Calculated with PBE+D3(BJ) in SIESTA, the band gap, formation energy and volume per atom of 10 crystals that contain oxygen are collected in the table below.

<table>
<tr><th>crystal</th><th>band gap (eV)</th><th>formation energy (eV/atom)</th><th>volume per atom (Å³)</th></tr>
<tr><td>Na2Bi2SO3 (Imm2)</td><td>1.6</td><td>−1.1966</td><td>20.1</td></tr>
<tr><td>Ba2InSbO6 (P4/mmm)</td><td>0.0</td><td>−2.1421</td><td>15.0</td></tr>
<tr><td>Cs2AgAuO2 (Fmmm)</td><td>1.5</td><td>−0.8926</td><td>27.0</td></tr>
<tr><td>AlGaO3 (R32)</td><td>3.8</td><td>−2.4812</td><td>9.3</td></tr>
<tr><td>Mg2Al3GaO8 (R-3m)</td><td>4.3</td><td>−2.8466</td><td>9.9</td></tr>
<tr><td>LaLuO3 (P3m1)</td><td>4.1</td><td>−3.5551</td><td>14.6</td></tr>
<tr><td>CsRbAs2O4 (Pmc2_1)</td><td>3.6</td><td>−1.5222</td><td>20.9</td></tr>
<tr><td>MgZnAl3GaO8 (R3m)</td><td>3.9</td><td>−2.6708</td><td>9.9</td></tr>
<tr><td>LaAlO3 (R-3c)</td><td>3.8</td><td>−3.4819</td><td>11.0</td></tr>
<tr><td>Cs4AgAu3O4 (Fmm2)</td><td>1.5</td><td>−0.8972</td><td>26.9</td></tr>
</table>

Crystals with a larger volume per atom mostly have a higher formation energy as well. Compare LaLuO3 with AlGaO3: the volume per atom is 14.6 Å³ against 9.3 Å³, while the formation energy is −3.5551 eV/atom against −2.4812 eV/atom, so LaLuO3 has the lower formation energy despite the larger volume per atom. A mean volume per atom of 24.9 Å³ holds for the 3 crystals that contain caesium. The remaining ones average 12.8 Å³.